**Computed values for crystals of four elements: minimum optical phonon frequency and elastic constant C12**

Calculated with PET-OMat-S in UPET, the minimum optical phonon frequency and elastic constant C12 of 15 crystals of four elements are set out below.

```
crystal              min. optical phonon at Γ (cm⁻¹)  C12 (GPa)
Ba2TaInO6 (P4/mmm)                              -160      88.00
Ni4AgPdSn2 (R3m)                                  29     129.46
CuAu2Pt3Sn6 (P-3m1)                               29      79.53
CoCu4AgSn2 (R3m)                                  33      99.70
MgZn4Se4S (R3m)                                   35      36.87
Mn2CoAuSb2 (R3m)                                  67      72.98
Cr6AlSiC4 (P-6m2)                                 70     100.94
Mg4ZnCdO6 (P-3m1)                                 72      91.09
Ti4ZnGeC2 (P-6m2)                                 86      87.51
CaLi3MnAs3 (R-3)                                  86      30.03
Sr2MnSnO6 (P4/mmm)                                87      71.44
LaCoPtSi2 (I-4m2)                                113      56.99
SrLiTiH6 (F-43m)                                 151      22.23
TaWMoN3 (R3)                                     179     217.35
Li2VCo3O8 (R3m)                                  191      81.13
```

At 217.35 GPa, the elastic constant C12 of TaWMoN3 is the highest in the table. The elastic constant C12 of SrLiTiH6, at 22.23 GPa, is the lowest. Judged from this table, minimum optical phonon frequency and elastic constant C12 are not related in any obvious manner. For the 3 crystals that contain lithium, the elastic constant C12 averages 44.46 GPa. The remaining entries average 94.32 GPa.

Imaginary phonon frequencies are recorded in the table as negative numbers. Any such value means that the structure is not stable in this form.